## Calculated maximum zone-centre phonon frequency without LO shift and lattice parameter a of crystals of space group P-4m2 that contain sulfur

We computed the maximum zone-centre phonon frequency without LO shift and lattice parameter a of 12 crystals of space group P-4m2 that contain sulfur at the PBEsol level in GPAW, and the table gathers the values.

```
crystal  max. phonon at Γ, no LO shift (cm⁻¹)  a (Å)
ZnBeS2                                 567.42  3.592
BeSnS2                                 512.89  3.624
Zn2SeS                                 287.14  3.884
CuInS2                                 305.24  3.907
Mg2SeS                                 325.50  4.099
YCuS2                                  316.60  4.148
Cd2SeS                                 252.27  4.204
Hg2SeS                                 228.05  4.257
ZrHfS4                                 376.98  4.349
Cd2TeS                                 237.45  4.353
Pb2SeS                                 195.98  4.717
Pb2TeS                                 177.45  4.922
```

As a rule, though not a strict one, the lattice parameter a decreases as the maximum zone-centre phonon frequency without LO shift increases. One departure concerns ZrHfS4 and Zn2SeS. With 376.98 cm⁻¹, ZrHfS4 has a higher maximum zone-centre phonon frequency without LO shift than Zn2SeS with 287.14 cm⁻¹, but its lattice parameter a is larger: 4.349 Å compared with 3.884 Å. Looking at the lattice parameter a, the largest value belongs to Pb2TeS (4.922 Å) and the smallest to ZnBeS2 (3.592 Å). Going down the group in the series Zn2SeS 3.884 Å, Cd2SeS 4.204 Å, Hg2SeS 4.257 Å, the lattice parameter a rises at every step.